We calculate the band gap and mean nearest-neighbour distance of 10 crystals that contain magnesium with PBE, using VASP, and collect the results in the table below. The mean atomic mass is not a calculated result. It follows from the formula.

```
crystal,structure,band gap (eV),mean nearest-neighbour distance (Å),mean atomic mass (u)
MgMoH2O5,P-1,4.01,1.542,22.5
MgMn3F8,Immm,2.28,2.062,28.4
SrMgTe4,P2_1/c,1.37,2.921,103.7
Mg6ZnCdO8,P4/mmm,1.28,2.121,28.2
Mg4HgO5,R-3m,1.22,2.162,37.8
Mg3Te2Se,C222,1.15,2.742,67.8
MgBiSbSe4,C2/m,1.01,2.707,95.8
MgVAsP,P-3m1,0.00,2.531,45.3
Mg7Zr,Fm-3m,0.00,3.180,32.7
Mg3CdN,Pm-3m,0.00,2.365,39.9
```

Mg7Zr shows the largest mean nearest-neighbour distance in the table, at 3.180 Å, while MgMoH2O5 has the smallest, at 1.542 Å. Most crystals that have a higher mean atomic mass also show a larger mean nearest-neighbour distance. Compare MgBiSbSe4 with Mg7Zr: MgBiSbSe4 has the higher mean atomic mass, 95.8 u against 32.7 u, while its mean nearest-neighbour distance of 2.707 Å is smaller than the 3.180 Å of Mg7Zr. Calculations of this kind do not show whether all of these crystals can be made, and some of them exist only on paper.